The following table gives calculated values for the maximum shift of a host atom, maximum gap near the Fermi level and outward shift of the neighbours of 12 point defects in crystals that contain oxygen. All values come from r2SCAN calculations performed in the unnamed code.

```
crystal    crystal structure                                             defect  max. shift of a host atom (Å)  max. gap near the Fermi level (eV)  mean outward shift of neighbours (Å)
Sr3GeO5                P-43m                       Sr vacancy, cell of 35 atoms                            0.4                               2.586                                 0.245
MoPbO4                I4_1/a                       Pb vacancy, cell of 23 atoms                            0.7                               1.887                                 0.233
TiGeO4                  Cmmm                       Ge vacancy, cell of 23 atoms                            0.5                               1.595                                 0.211
ScAlO3                   R3c                       Al vacancy, cell of 39 atoms                            0.4                               4.246                                 0.188
ZrHf2TiO8                I-4                Hf-on-Ti antisite, cell of 48 atoms                            0.1                               3.864                                 0.135
Na3ClO                 Pm-3m                       Cl vacancy, cell of 39 atoms                            0.0                               1.974                                 0.038
LaYNb2O8                  C2          O vacancy (site 1 of 4), cell of 23 atoms                            0.2                               2.802                                 0.014
Si3GeO8                 Cmmm          O vacancy (site 3 of 3), cell of 47 atoms                            0.2                               3.624                                 0.002
Mg3Zn5O8                  Cm  Mg-on-Zn antisite (site 1 of 4), cell of 32 atoms                            0.0                               2.272                                -0.011
ZrHfO4                 P-4m2                Hf-on-Zr antisite, cell of 48 atoms                            0.0                               4.884                                -0.012
Zn3CdO4                 P3m1  Zn-on-Cd antisite (site 2 of 2), cell of 48 atoms                            0.2                               0.588                                -0.188
SiGe2SnO8                 P1          O vacancy (site 2 of 8), cell of 35 atoms                            0.7                               3.866                                -0.257
```

Knowing the maximum gap near the Fermi level of a crystal in the table gives little indication of its outward shift of the neighbours. Although the maximum gap near the Fermi level of the Hf-on-Ti antisite in ZrHf2TiO8 (3.864 eV) is close to that of the O vacancy in SiGe2SnO8 (3.866 eV), the two differ markedly in outward shift of the neighbours, with 0.135 Å and -0.257 Å. At the upper end of the range of maximum gaps near the Fermi level stands the Hf-on-Zr antisite in ZrHfO4 with 4.884 eV, and at the lower end the Zn-on-Cd antisite in Zn3CdO4 with 0.588 eV.